Calculated net spin moment per atom and mean nearest-neighbour distance of sheets that contain bromine

Below you will find 12 sheets that contain bromine. Their net spin moment per atom and mean nearest-neighbour distance were computed with r2SCAN in the unnamed code.

```json
[
  {"crystal": "Cr4BrCl3O4", "net moment per atom (μB)": 1.00, "mean nearest-neighbour distance (Å)": 2.106},
  {"crystal": "Cr2BrClO2", "net moment per atom (μB)": 1.00, "mean nearest-neighbour distance (Å)": 2.118},
  {"crystal": "VBrO", "net moment per atom (μB)": 0.67, "mean nearest-neighbour distance (Å)": 2.151},
  {"crystal": "V2Br3ClF2", "net moment per atom (μB)": 0.50, "mean nearest-neighbour distance (Å)": 2.229},
  {"crystal": "V2Br3Cl2F", "net moment per atom (μB)": 0.50, "mean nearest-neighbour distance (Å)": 2.266},
  {"crystal": "GaNiS2BrCl", "net moment per atom (μB)": 0.03, "mean nearest-neighbour distance (Å)": 2.333},
  {"crystal": "V2Br3Cl3", "net moment per atom (μB)": 0.50, "mean nearest-neighbour distance (Å)": 2.437},
  {"crystal": "RuBr3", "net moment per atom (μB)": 0.25, "mean nearest-neighbour distance (Å)": 2.505},
  {"crystal": "NiBr2", "net moment per atom (μB)": 0.67, "mean nearest-neighbour distance (Å)": 2.547},
  {"crystal": "CoBr2", "net moment per atom (μB)": 1.00, "mean nearest-neighbour distance (Å)": 2.589},
  {"crystal": "MgMnBr4", "net moment per atom (μB)": 0.83, "mean nearest-neighbour distance (Å)": 2.684},
  {"crystal": "MnBr2", "net moment per atom (μB)": 1.67, "mean nearest-neighbour distance (Å)": 2.695}
]
```

Knowing the mean nearest-neighbour distance of one of these crystals tells you little about its net spin moment per atom. Among these crystals, MnBr2 has the largest mean nearest-neighbour distance (2.695 Å) and Cr4BrCl3O4 the smallest (2.106 Å).